### Calculated ionisation energy, mean nearest-neighbour distance, band gap and electron affinity for films with (110) faces

Calculated values of the ionisation energy, mean nearest-neighbour distance, band gap and electron affinity for 8 films with (110) faces are collected in the table. The calculations used PBEsol in VASP 6.6.1.

```
crystal      crystal structure                   film  ionisation energy (eV)  mean nearest-neighbour distance (Å)  band gap (eV)  electron affinity (eV)
TiSiO4(110)               Imm2                 14.6 Å                   6.292                                 1.66           0.82                     5.5
In2AsN(110)                  –  9 Å, N at the surface                   4.864                                 2.29           0.17                     4.7
In2AsP(110)              I-42d                  6.3 Å                   5.053                                 2.56           0.44                     4.6
GaCuS2(110)              I-42d                  5.6 Å                   5.497                                 2.22           0.91                     4.6
CdS(110)           zinc blende                 14.4 Å                   5.968                                 2.49           1.41                     4.6
CdSe(110)          zinc blende                 12.9 Å                   5.679                                 2.60           1.13                     4.6
SnS(110)                  Pnma                  7.5 Å                   5.163                                 2.60           1.03                     4.1
LiCl(110)            rock salt                  7.2 Å                   6.776                                 2.36           5.17                     1.6
```

On the whole, the electron affinity is smaller where the band gap is larger. The tendency does not hold for CdS(110) and SnS(110): CdS(110) has the larger band gap, 1.41 eV against 1.03 eV, but a larger electron affinity, 4.6 eV against 4.1 eV. The electron affinity ranges from 1.6 eV for LiCl(110) to 5.5 eV for TiSiO4(110).